**Crystals of space group R32 and their volume per atom, Young's modulus and elastic constant C12**

The following table gives the volume per atom, Young's modulus and elastic constant C12 of 16 crystals of space group R32, as calculated with MACE-MPA-0+D3(BJ) in MACE.

```json
[
  {"crystal": "SrTi2B2O7", "volume per atom (Å³)": 15.809, "Young's modulus (GPa)": 37.04, "C12 (GPa)": 64.0},
  {"crystal": "SrSc2B2O7", "volume per atom (Å³)": 16.693, "Young's modulus (GPa)": 48.79, "C12 (GPa)": 50.0},
  {"crystal": "SiO2", "volume per atom (Å³)": 16.097, "Young's modulus (GPa)": 66.34, "C12 (GPa)": 30.7},
  {"crystal": "AlGaSe3", "volume per atom (Å³)": 20.733, "Young's modulus (GPa)": 69.93, "C12 (GPa)": 65.5},
  {"crystal": "AlInS3", "volume per atom (Å³)": 19.398, "Young's modulus (GPa)": 87.05, "C12 (GPa)": 78.0},
  {"crystal": "YSc3B4O12", "volume per atom (Å³)": 10.886, "Young's modulus (GPa)": 111.18, "C12 (GPa)": 144.4},
  {"crystal": "GaBiO3", "volume per atom (Å³)": 13.059, "Young's modulus (GPa)": 112.29, "C12 (GPa)": 137.8},
  {"crystal": "CdSnO3", "volume per atom (Å³)": 13.100, "Young's modulus (GPa)": 132.18, "C12 (GPa)": 142.8},
  {"crystal": "YInO3", "volume per atom (Å³)": 13.953, "Young's modulus (GPa)": 148.63, "C12 (GPa)": 132.8},
  {"crystal": "LuYO3", "volume per atom (Å³)": 13.985, "Young's modulus (GPa)": 180.61, "C12 (GPa)": 134.6},
  {"crystal": "YAlO3", "volume per atom (Å³)": 11.509, "Young's modulus (GPa)": 205.76, "C12 (GPa)": 145.2},
  {"crystal": "ScGaO3", "volume per atom (Å³)": 10.783, "Young's modulus (GPa)": 208.58, "C12 (GPa)": 147.7},
  {"crystal": "MgGeO3", "volume per atom (Å³)": 9.801, "Young's modulus (GPa)": 248.47, "C12 (GPa)": 121.1},
  {"crystal": "ScAlO3", "volume per atom (Å³)": 10.123, "Young's modulus (GPa)": 259.91, "C12 (GPa)": 150.3},
  {"crystal": "Al5GaN6", "volume per atom (Å³)": 9.910, "Young's modulus (GPa)": 301.20, "C12 (GPa)": 237.3},
  {"crystal": "MgSiO3", "volume per atom (Å³)": 8.737, "Young's modulus (GPa)": 313.32, "C12 (GPa)": 155.8}
]
```

The Young's modulus and the volume per atom tended to move in opposite directions: where the Young's modulus was higher, the volume per atom was usually smaller. A comparison of LuYO3 and YSc3B4O12 gave a contrary result: LuYO3 had a higher Young's modulus (180.61 GPa, against 111.18 GPa for YSc3B4O12), but its volume per atom was larger (13.985 Å³, against 10.886 Å³). The highest Young's modulus in the table was found for MgSiO3 (313.32 GPa), the lowest for SrTi2B2O7 (37.04 GPa). These results did not settle which of the crystals could actually be made. Some of them were purely hypothetical.